Table of substitution energy and distance to the site's neighbours for point defects in crystals that contain tungsten

The table lists the substitution energy and distance to the site's neighbours of 11 point defects in crystals that contain tungsten, calculated with r2SCAN in the unnamed plane-wave code.

\begin{tabular}{lrrrr}
\hline
crystal & crystal structure & defect & substitution energy (eV) & mean distance to neighbours (Å) \\
\hline
W & bcc & Li-doped, cell of 32 atoms & 1.632 & 2.7481 \\
WSi2 & P6\_222 & Au-doped, cell of 27 atoms & 1.507 & 2.6711 \\
WSiGe & Pmmn & Zr-doped, cell of 24 atoms & -0.787 & 2.7452 \\
BaWO4 & I4\_1/a & Cs-doped, cell of 24 atoms & 6.214 & 2.9540 \\
W3Si5Ge & Fmm2 & Mo-doped, cell of 27 atoms & -0.511 & 2.6252 \\
Ta2W2CN3 & P3m1 & P-doped, cell of 32 atoms & 1.514 & 2.3194 \\
TiWSiGe & Pmm2 & Nb-doped, cell of 32 atoms & -0.821 & 2.8424 \\
WMoO4 & – & Nb-doped, sheet, cell of 36 atoms & -1.359 & 2.0732 \\
W2B & I4/mcm & Nb-doped, cell of 24 atoms & -0.485 & 2.7814 \\
WB3 & R-3m & Al-doped, cell of 32 atoms & 3.818 & 1.9771 \\
MgWO4 & P2/c & Ag-doped, cell of 24 atoms & 6.901 & 2.2186 \\
\hline
\end{tabular}

No clear relation between the substitution energy and the distance to the site's neighbours was found in this table. With 2.9540 Å, Cs-doped BaWO4 showed the largest distance to the site's neighbours of all entries. At the other end, the distance to the site's neighbours of Al-doped WB3 was 1.9771 Å. The defects carried no charge, and the pure elements served as the reference for exchanged atoms in their energies.